The table below lists the lattice parameter c, longitudinal speed of sound and elastic constant C33 of 6 crystals with the wurtzite structure that contain nitrogen. All values were calculated with PBE in VASP.

```
crystal	c (Å)	longitudinal speed of sound (km/s)	C33 (GPa)
InN	5.7909	5.37	205.40
GaN	5.2446	7.25	354.58
AlN	5.0166	10.55	355.36
TaN	6.1119	5.27	518.80
WN	6.4622	5.36	650.29
BN	4.2253	16.01	1014.13
```

I found that a larger lattice parameter c usually went together with a lower longitudinal speed of sound. An exception to this was WN: its lattice parameter c (6.4622 Å) was larger than that of TaN (6.1119 Å), but its longitudinal speed of sound (5.36 km/s) was higher than that of TaN (5.27 km/s). The longitudinal speed of sound ranged from 5.27 km/s for TaN to 16.01 km/s for BN. The series BN 16.01 km/s, AlN 10.55 km/s, GaN 7.25 km/s, InN 5.37 km/s replaced one element by the member below it in the same group, and each replacement lowered the longitudinal speed of sound.